## A table of lattice parameter c, bulk modulus, Debye temperature and band gap for crystals of space group P2_1/m

We worked through 10 crystals of space group P2_1/m in the unnamed plane-wave code, computing the lattice parameter c, bulk modulus, Debye temperature and band gap of each with PBE, and the results went into the table below.

| crystal | c (Å) | bulk modulus (GPa) | elastic Debye temperature (K) | band gap (eV) |
|---|---|---|---|---|
| Sb2Te2S | 10.9889 | 12 | 123 | 0.4 |
| Sb2Te2Se | 10.8656 | 14 | 136 | 0.3 |
| Ba2Cd2BiAsF2 | 9.8201 | 38 | 191 | 0.4 |
| Y2Si2O7 | 7.4061 | 105 | 540 | 5.2 |
| Y2O3 | 9.3168 | 136 | 376 | 2.9 |
| BeAlGaO4 | 7.7273 | 150 | 595 | 3.4 |
| BeAl2O4 | 7.5813 | 156 | 729 | 4.4 |
| Ni3PdSi4 | 7.8462 | 161 | 483 | 0.0 |
| NiPd2IrGe2 | 7.4358 | 163 | 263 | 0.0 |
| HfTi2N3 | 7.5402 | 259 | 673 | 0.0 |

We saw lattice parameter c run against Debye temperature in the main, so that a higher Debye temperature usually went with a smaller lattice parameter c. An exception we marked was BeAlGaO4. Its Debye temperature of 595 K was higher than the 263 K of NiPd2IrGe2, but its lattice parameter c of 7.7273 Å came out larger than the 7.4358 Å of NiPd2IrGe2. Of all the crystals, BeAl2O4 had the highest Debye temperature, 729 K, and Sb2Te2S had the lowest Debye temperature, 123 K.

Band gaps calculated with PBE are usually smaller than measured ones.